For 8 films with (010) faces that contain sulfur, the band gap and electron affinity were calculated with HSE06 using VASP, and the results are given below. Structural relaxation had been done earlier with r2SCAN, and those structures were used as input.

```
crystal	crystal structure	film	band gap (eV)	electron affinity (eV)
MgZn2CdS4(010)	Cm	5.9 Å	3.656	3.2
GaInTeS2(010)	Imm2	15.0 Å	2.704	3.0
Cd3SeS2(010)	Imm2	12.6 Å	2.228	4.1
Pb4Te2SeS(010)	C2/m	4.4 Å	2.002	3.2
ZnCu2GeSe2S2(010)	Pmn2_1	13.2 Å	1.784	3.8
ZnCd2Hg3Te3S3(010)	Cm	13.0 Å	1.319	4.5
CuAgS(010)	Cmcm	10.1 Å	1.302	4.2
HfTiS4(010)	Cmmm	12.6 Å	0.561	6.0
```

A larger band gap generally went together with a smaller electron affinity. MgZn2CdS4(010) was an exception when compared with GaInTeS2(010). Its band gap was larger, 3.656 eV against 2.704 eV, and yet its electron affinity was larger, 3.2 eV against 3.0 eV.